The table lists elastic constant C11, lattice thermal conductivity at 300 K and elastic constant C12 for 12 crystals that contain nitrogen. All values were calculated with PBEsol in the unnamed plane-wave code.

```
crystal     structure  C11 (GPa)  lattice thermal conductivity at 300 K (W/(m K))  C12 (GPa)
ScIn5N6          P3m1     218.60                                               59     111.94
Si3N4          P6_3/m     407.53                                              156     190.39
Al6AsN5          P31m     298.27                                               45     114.58
Sc2AlIn2N5       R-3m     387.76                                                8     132.07
Si3Ge3N8         R-3m     592.50                                               47     136.52
Al4GaN5           I-4     321.94                                               95     116.41
SiGe5N8          R-3m     524.07                                               48     127.19
ScGa5N6          P3m1     311.92                                               88     119.46
AlN          wurtzite     378.68                                              309     136.43
GaN         rock salt     358.97                                               10     168.85
Ga2In5N7          R3m     236.66                                               47      99.95
InN          wurtzite     214.82                                              124     107.17
```

Knowing the elastic constant C11 of a crystal here does not help predict its lattice thermal conductivity at 300 K. At the top of the range is AlN, with the highest lattice thermal conductivity at 300 K: 309 W/(m K). At the bottom is Sc2AlIn2N5, with 8 W/(m K).